### Crystals of two elements: volume per atom and density

The following table contains calculated values of the volume per atom and density for 14 crystals of two elements. The calculations were carried out in the unnamed code with PBE+D3(BJ). The mean atomic mass in the table is not a result of the calculations but follows from the formula.

\begin{tabular}{lrrrr}
\hline
crystal & structure & volume per atom (Å³) & mean atomic mass (u) & density (g/cm³) \\
\hline
BN & P-1 & 9 & 12.4 & 2 \\
NiO & rock salt & 9 & 37.3 & 7 \\
Ge3N4 & P6\_3/m & 13 & 39.1 & 5 \\
GaN & P4/nmm & 12 & 41.9 & 6 \\
BAs & zinc blende & 14 & 42.9 & 5 \\
BeSe & zinc blende & 17 & 44.0 & 4 \\
SnO & C2 & 18 & 67.4 & 6 \\
GaAs & zinc blende & 23 & 72.3 & 5 \\
GeSe & GeS type & 24 & 75.8 & 5 \\
HfCl2 & R-3m & 20 & 83.1 & 7 \\
PbAs8 & P-3m1 & 26 & 89.6 & 6 \\
MoTe2 & P-6m2 & 25 & 117.0 & 8 \\
AgI & rock salt & 27 & 117.4 & 7 \\
TaAs & I4\_1md & 17 & 127.9 & 12 \\
\hline
\end{tabular}

As a rule, the crystals with the larger volume per atom are also those with the higher mean atomic mass. An exception is found in GeSe and TaAs: GeSe has the larger volume per atom of the two (24 Å³ against 17 Å³), yet its mean atomic mass is lower than that of TaAs (75.8 u against 127.9 u).